Point defects in crystals that contain tungsten: calculated maximum shift of a host atom and defect formation energy

Listed below are 10 point defects in crystals that contain tungsten with their maximum shift of a host atom and defect formation energy, all calculated with PET-OMAD-S using UPET.

| crystal | crystal structure | defect | max. shift of a host atom (Å) | defect formation energy (eV) |
|---|---|---|---|---|
| Ti9WGe6 | Amm2 | Ge vacancy (site 4 of 4), cell of 31 atoms | 0.130 | 3.48 |
| WC | WC type | B interstitial, −1.5% biaxial strain in the (0001) plane, cell of 37 atoms | 0.059 | 2.15 |
| W2MoC3 | P-6m2 | W-on-Mo antisite, cell of 24 atoms | 0.006 | -0.04 |
| Al5W | P6_322 | Al vacancy (site 2 of 3), cell of 35 atoms | 0.108 | 1.59 |
| TaWSi4 | Cmmm | Si-on-W antisite, cell of 36 atoms | 0.076 | 3.38 |
| WSiC2 | P3m1 | W-on-Si antisite (site 1 of 2), cell of 32 atoms | 0.308 | 2.28 |
| WMoC | I-4m2 | H interstitial, cell of 31 atoms | 0.028 | -0.14 |
| WMoSi4 | C2/m | Si vacancy (next to 2 Mo, 5 Si and 3 W), cell of 35 atoms | 0.148 | 2.24 |
| NbAl10W | P312 | Nb-on-Al antisite (site 1 of 5), cell of 36 atoms | 0.041 | -0.54 |
| W2Mo | CdI2 type | W-on-Mo antisite, cell of 27 atoms | 0.003 | 0.00 |

In general, the defect formation energy is higher where the maximum shift of a host atom is larger. Compared with the W-on-Mo antisite in W2Mo, the Nb-on-Al antisite in NbAl10W goes against the tendency. Its maximum shift of a host atom is larger (0.041 Å against 0.003 Å), but its defect formation energy is lower (-0.54 eV against 0.00 eV). A similar exception appears for the W-on-Si antisite in WSiC2 relative to the Ge vacancy in Ti9WGe6. Its maximum shift of a host atom is larger (0.308 Å against 0.130 Å), while its defect formation energy is lower (2.28 eV against 3.48 eV). Averaged over the 3 crystals that contain silicon, the maximum shift of a host atom is 0.177 Å. The remaining crystals average 0.054 Å. Of all entries, the W-on-Si antisite in WSiC2 has the largest maximum shift of a host atom (0.308 Å) and the W-on-Mo antisite in W2Mo the smallest maximum shift of a host atom (0.003 Å). Defect energies are computed for neutral defects. The atoms involved are exchanged with the pure elements.